Here are 14 crystals of space group R-3m with their elastic constant C33 and longitudinal speed of sound, all calculated with PBE in SIESTA 5.4.2.

```
crystal	C33 (GPa)	longitudinal speed of sound (km/s)
MgAl	105	6.5
Ge2SeS	94	4.8
Ti2Al3	224	7.0
GaN	381	6.7
ZnGeN2	407	7.0
RbKH2	25	3.5
KYF4	80	5.1
Sc2Al2InN5	438	8.5
LiCoO2	215	7.3
ZrHf	182	4.0
LaOF	170	5.5
ScInN2	333	7.0
NaHF2	82	4.7
LiRhO2	150	5.4
```

Of all the crystals here, Sc2Al2InN5 comes out with the highest longitudinal speed of sound (8.5 km/s), while RbKH2 has the lowest (3.5 km/s). On the whole, the longitudinal speed of sound rises with the elastic constant C33: where the elastic constant C33 is higher, the longitudinal speed of sound tends to be higher too.

Compare GaN with LiCoO2. The elastic constant C33 is 381 GPa for GaN and 215 GPa for LiCoO2. The longitudinal speed of sound is 6.7 km/s and 7.3 km/s. So GaN has the higher elastic constant C33 and yet the lower longitudinal speed of sound. Of the crystals in the table, 4 contain nitrogen. Their mean longitudinal speed of sound is 7.3 km/s, against 5.4 km/s for the others.